This file covers 14 crystals that contain iron. Their minimum optical phonon frequency and density are results of calculations with EAM in LAMMPS 22 Jul 2025, not measured values. Unlike the other columns, the mean atomic mass is obtained from the formula alone.

| crystal | structure | min. optical phonon at Γ (cm⁻¹) | density (g/cm³) | mean atomic mass (u) |
|---|---|---|---|---|
| FeCoAu | Pmm2 | 49 | 13.1 | 104 |
| FeAu3 | C2/m | 62 | 17.3 | 162 |
| Fe3Co2Ni6Pd | Pm | 66 | 9.0 | 62 |
| Fe2Co3Ni6Pt | Pm | 65 | 10.3 | 70 |
| FeCo2Pd | Pmm2 | 102 | 9.5 | 70 |
| Fe3CoNi8 | Pmmm | 108 | 8.7 | 58 |
| Fe6Co5Ni | Pmmm | 101 | 8.4 | 57 |
| Fe4CoPd5 | P4/mmm | 51 | 10.2 | 81 |
| Fe4Ni3Pt | C2/m | 89 | 10.8 | 74 |
| FeNi6Pd | P4/mmm | 129 | 9.3 | 64 |
| Fe2Ni4PdPt | Amm2 | 83 | 11.3 | 81 |
| Fe3CoNi8 | P2/m | 81 | 8.7 | 58 |
| Fe4NiPd2Pt | C2/m | 60 | 11.3 | 86 |
| Fe4CoPt5 | P4/mmm | 41 | 16.3 | 126 |

FeNi6Pd shows the highest minimum optical phonon frequency in the set, 129 cm⁻¹, while Fe4CoPt5 shows the lowest, 41 cm⁻¹. As a tendency, the mean atomic mass is lower for crystals whose minimum optical phonon frequency is higher. FeCo2Pd and Fe3CoNi8 (P2/m) run against the tendency: with a minimum optical phonon frequency of 102 cm⁻¹ against 81 cm⁻¹, FeCo2Pd has the higher minimum optical phonon frequency, whereas its mean atomic mass, 70 u against 58 u, is higher. Fe4Ni3Pt and Fe3Co2Ni6Pd also do not follow the tendency. The minimum optical phonon frequency of Fe4Ni3Pt is 89 cm⁻¹ and that of Fe3Co2Ni6Pd is 66 cm⁻¹, so Fe4Ni3Pt has the higher minimum optical phonon frequency. Its mean atomic mass, however, is 74 u, which is higher than the 62 u of Fe3Co2Ni6Pd. Of the crystals listed, 9 contain nickel. Their mean minimum optical phonon frequency is 87 cm⁻¹, against 61 cm⁻¹ for the remainder.

Calculations of this kind do not show whether all of these crystals can be made. Some of them exist only on paper.